## Zinc-doped crystals that contain nitrogen: change in volume per atom, maximum gap near the Fermi level and distance to the site's neighbours

Collected here are 6 zinc-doped crystals that contain nitrogen together with their change in volume per atom, maximum gap near the Fermi level and distance to the site's neighbours, as calculated in the unnamed code with PBE.

```
crystal	crystal structure	defect	change in volume (%)	max. gap near the Fermi level (eV)	mean distance to neighbours (Å)
Ca2Mg4AsN3	Cm	Zn-doped, cell of 30 atoms	1.393	0.346	2.476
ScAlInN3	Cc	Zn-doped, cell of 36 atoms	0.871	1.983	2.033
Al3BN4	Cmc2_1	Zn-doped, cell of 48 atoms	0.511	3.485	1.989
GaAlN2	P3m1	Zn-doped, cell of 32 atoms	0.263	2.369	2.009
Li2PNO6	R32	Zn-doped, cell of 40 atoms	-0.748	2.563	2.161
Sc3InN4	P4/mmm	Zn-doped, cell of 32 atoms	-1.297	0.260	2.284
```

Crystals with a larger maximum gap near the Fermi level tend to have a smaller distance to the site's neighbours. Not every pair fits, however. Compared with Zn-doped Sc3InN4, Zn-doped Ca2Mg4AsN3 has the larger maximum gap near the Fermi level, 0.346 eV against 0.260 eV, and still its distance to the site's neighbours of 2.476 Å is larger than the 2.284 Å of Zn-doped Sc3InN4. The 3 crystals that contain aluminium have a mean distance to the site's neighbours of 2.010 Å, against 2.307 Å for the others. At 2.476 Å, the distance to the site's neighbours of Zn-doped Ca2Mg4AsN3 is the largest in the table. At the other end stands Zn-doped Al3BN4, whose distance to the site's neighbours of 1.989 Å is the smallest.